We calculated minimum direct gap, mean nearest-neighbour distance and density for 13 crystals of space group Cmc2_1 with PBEsol, running the unnamed code. The values follow. Unlike the other columns, mean atomic mass is taken from the formula, not calculated.

```
crystal   minimum direct gap (eV)  mean atomic mass (u)  mean nearest-neighbour distance (Å)  density (g/cm³)
LaTaO4                       3.46                    64                                 2.02            7.875
ScTaO4                       3.47                    48                                 1.95            6.362
LuTaO4                       3.84                    70                                 1.99            8.962
ScB2N3                       0.86                    18                                 1.67            3.813
Cu2SiS3                      1.46                    42                                 2.17            4.079
Ag2SiSe3                     0.67                    80                                 2.37            5.564
YTaO4                        3.86                    56                                 1.99            7.089
Ag2SiTe3                     0.52                   104                                 2.58            5.903
MgCd2Se3                     1.15                    81                                 2.59            4.900
NbBiO4                       2.77                    61                                 2.01            7.378
Ge2As2O                      0.79                    62                                 2.07            4.926
Ba2CaAs2                     0.84                    93                                 3.03            4.454
BaZnF4                       4.69                    46                                 2.11            5.230
```

The mean nearest-neighbour distance is largest for Ba2CaAs2 and smallest for ScB2N3. As a rule, though not in every case, the crystals with a higher mean atomic mass also have a larger mean nearest-neighbour distance.

An exception is LuTaO4. Its mean atomic mass, 70 u, is higher than that of Cu2SiS3, 42 u, but its mean nearest-neighbour distance, 1.99 Å, is smaller than the 2.17 Å of Cu2SiS3. The mean nearest-neighbour distance rises at every step of ScTaO4 1.95 Å, YTaO4 1.99 Å, LaTaO4 2.02 Å, where a single element is replaced by the next one down its group.